## Calculated mean nearest-neighbour distance and band gap of crystals that contain bromine

Using VASP at the r2SCAN level, the mean nearest-neighbour distance and band gap were obtained for 19 crystals that contain bromine. They are listed below.

```
crystal,mean nearest-neighbour distance (Å),band gap (eV)
KSe3Br (R3m),2.704,1.2
CsSnIBr2 (Amm2),3.175,0.4
Sr2IBr3 (P-6m2),3.010,3.6
Mg2PBr (P-6m2),2.648,1.3
Zn2PBr (P3m1),2.360,0.3
SnPbPBr (P2/m),2.931,0.0
CsAlBr2Cl2 (R3m),2.677,1.3
La2Br3Cl3 (P-3),2.985,3.9
NaBr (NiAs type),3.000,4.3
K2GeBr6 (Fm-3m),2.754,0.9
Li6Br3N (I4/m),2.142,2.8
La2C2BrN4Cl (Pm),1.873,3.7
Cd2SbBr (R-3m),2.982,0.0
CaBr2 (Pnnm),2.900,5.2
CsCdBrCl2 (P4/mmm),2.882,2.0
Cs2SeBrF6 (Fm-3m),2.307,0.0
InBr3 (P6_3/m),2.733,2.4
Ca2PBr (P-6m2),2.883,1.7
CsRbPdBr5Cl (Imm2),2.732,0.8
```

The band gap and the mean nearest-neighbour distance appear unrelated for these crystals.